Calculated formation energy, volume per atom and band gap of crystals that contain mercury

Below are 11 crystals that contain mercury. Their formation energy, volume per atom and band gap come from r2SCAN+D3(BJ) calculations run in the unnamed code. The mean atomic mass is read off the formula, so it does not depend on the calculations.

| crystal | formation energy (eV/atom) | mean atomic mass (u) | volume per atom (Å³) | band gap (eV) |
|---|---|---|---|---|
| Hg3Te2Se (P3m1) | -0.18 | 155.99 | 32.9 | 0.000 |
| CdHg4Te4Se (R3m) | -0.24 | 150.41 | 33.6 | 0.000 |
| ZnHg4Te4Se (R3m) | -0.24 | 145.71 | 32.3 | 0.000 |
| MgHgBi (half-Heusler) | 0.03 | 144.62 | 27.8 | 0.000 |
| GaHgSbTe (R3m) | -0.18 | 129.92 | 31.4 | 0.000 |
| MgHgTe2 (I-42d) | -0.59 | 120.02 | 34.0 | 1.303 |
| HgO (Pnma) | -0.42 | 108.29 | 16.3 | 1.562 |
| CdHg3O4 (Pm) | -0.60 | 97.27 | 15.3 | 0.728 |
| Zn4Hg4SeS7 (P3m1) | -0.59 | 85.45 | 22.7 | 0.509 |
| HgH4C3NCl2 (P-1) | -0.32 | 29.60 | 13.7 | 2.952 |
| HgH4C3NF2 (P-1) | -0.52 | 26.61 | 9.8 | 2.773 |

Split by whether they contain selenium, the crystals give mean band gaps of 0.127 eV (the 4 that do) and 1.331 eV (the rest). Crystals with a higher mean atomic mass mostly have a smaller band gap, though not in every case. One case against the tendency: MgHgTe2 has a mean atomic mass of 120.02 u and Zn4Hg4SeS7 one of 85.45 u, but the band gap of MgHgTe2 (1.303 eV) is larger than that of Zn4Hg4SeS7 (0.509 eV).